Data on crystals that contain cobalt: maximum atomic spin moments

For 9 crystals that contain cobalt, the maximum atomic spin moments were calculated with PBEsol using GPAW with local orbitals, and the results are given below. Mean atomic masses come from the formulas, not from the calculations. Whether each of these crystals can be made is not shown by such calculations. Some exist only on paper.

\begin{tabular}{lrrr}
\hline
crystal & structure & mean atomic mass (u) & max. spin moment of an atom (μB) \\
\hline
Hf3Co3Si2Ge & P-6 & 93 & 0.005 \\
CoCu2SnSe4 & Fmm2 & 78 & 1.820 \\
CoRu & CsCl type & 80 & 1.290 \\
CdCo & P6/mmm & 86 & 1.412 \\
Fe3Co3O8 & R-3m & 34 & 2.903 \\
CoCu2SnS4 & Fmm2 & 54 & 1.855 \\
HfCoIrSi2 & Cmme & 97 & 0.168 \\
Al4Co15 & P4/mmm & 52 & 1.782 \\
ZrGaCo2 & Heusler & 70 & 0.520 \\
\hline
\end{tabular}

Crystals with a larger maximum atomic spin moment mostly have a lower mean atomic mass. The tendency does not hold for CdCo and ZrGaCo2. Although the maximum atomic spin moment of CdCo, 1.412 μB, is larger than that of ZrGaCo2, 0.520 μB, its mean atomic mass of 86 u is higher than the 70 u of ZrGaCo2. Fe3Co3O8 has the largest maximum atomic spin moment, 2.903 μB, while Hf3Co3Si2Ge has the smallest, 0.005 μB.